## A table of Fermi velocity and density of states near the Fermi level for crystals with the zinc-blende structure

Here we look at 7 crystals with the zinc-blende structure. Their Fermi velocity and density of states near the Fermi level were calculated with WC, using FLEUR MaX-R8.1, and are given in the table. We did not relax the structures in this step. They had already been relaxed with PBE. Unlike the other columns, the mean atomic mass is taken from the formula and not from the calculations.

| crystal | mean Fermi velocity (×10⁵ m/s) | DOS within 0.2 eV of the Fermi level (states/eV per atom) | mean atomic mass (u) |
|---|---|---|---|
| NbC | 5.33 | 0.501 | 52.5 |
| NbN | 3.73 | 0.692 | 53.5 |
| NbP | 2.87 | 1.107 | 61.9 |
| NdO | 0.24 | 5.763 | 80.1 |
| LuS | 5.89 | 0.507 | 103.5 |
| PdSb | 7.77 | 0.756 | 114.1 |
| GePb | 8.14 | 0.202 | 139.9 |

Of all the crystals in the table, GePb has the highest Fermi velocity (8.14 ×10⁵ m/s) and NdO the lowest (0.24 ×10⁵ m/s). Crystals with a higher density of states near the Fermi level mostly have a lower Fermi velocity. PdSb and NbC depart from this pattern. The density of states near the Fermi level is higher for PdSb (0.756 states/eV per atom) than for NbC (0.501 states/eV per atom), yet the Fermi velocity of PdSb, at 7.77 ×10⁵ m/s, is higher than the 5.33 ×10⁵ m/s found for NbC.